**Estimated Vickers hardness and mean nearest-neighbour distance of crystals that contain phosphorus**

For 9 crystals that contain phosphorus, estimated Vickers hardness and mean nearest-neighbour distance were computed. The method was PET-OMat-S, and the program was UPET. The table shows the results.

| crystal | structure | estimated Vickers hardness (GPa) | mean nearest-neighbour distance (Å) |
|---|---|---|---|
| GaIn4Sb3P2 | R3m | 3 | 2.65 |
| In4SbP2N | Pmm2 | 4 | 2.43 |
| AlIn2P2N | P3m1 | 5 | 2.30 |
| Al4In2As3P3 | Cm | 6 | 2.45 |
| Al3As2P | P3m1 | 6 | 2.43 |
| Al2Ga2AsP3 | Amm2 | 7 | 2.39 |
| Al6P5N | P31m | 8 | 2.19 |
| Al5GaAsPN4 | P3 | 11 | 1.99 |
| B6AsP2N3 | P31m | 22 | 1.71 |

GaIn4Sb3P2 has the largest mean nearest-neighbour distance in the table, 2.65 Å. The smallest mean nearest-neighbour distance belongs to B6AsP2N3, with 1.71 Å. A higher estimated Vickers hardness mostly goes with a smaller mean nearest-neighbour distance. Compare Al4In2As3P3 and In4SbP2N. For Al4In2As3P3, the estimated Vickers hardness is 6 GPa, for In4SbP2N it is 4 GPa. So the estimated Vickers hardness of Al4In2As3P3 is higher. But the mean nearest-neighbour distance of Al4In2As3P3, 2.45 Å, is larger than that of In4SbP2N, 2.43 Å.